Calculations with revPBE in SIESTA were carried out for 6 crystals of space group Pm-3n, and the resulting density and volume per atom are collected below. Unlike the other values, the mean atomic mass was not calculated but taken from the formula.

| crystal | density (g/cm³) | mean atomic mass (u) | volume per atom (Å³) |
|---|---|---|---|
| W3Mo | 16.28 | 161.9 | 16.509 |
| Nb3Sb | 8.78 | 100.1 | 18.944 |
| ReW3 | 18.90 | 184.4 | 16.205 |
| TcW3 | 16.71 | 162.1 | 16.132 |
| Nb3Sn | 8.60 | 99.4 | 19.191 |
| RuW3 | 17.02 | 163.1 | 15.918 |

A larger volume per atom mostly goes with a lower mean atomic mass. The tendency does not hold for ReW3 compared with TcW3. With volume per atom values of 16.205 Å³ and 16.132 Å³, their mean atomic masses are 184.4 u and 162.1 u, so the mean atomic mass of ReW3 is higher. The volume per atom is largest for Nb3Sn, with 19.191 Å³, and smallest for RuW3, with 15.918 Å³.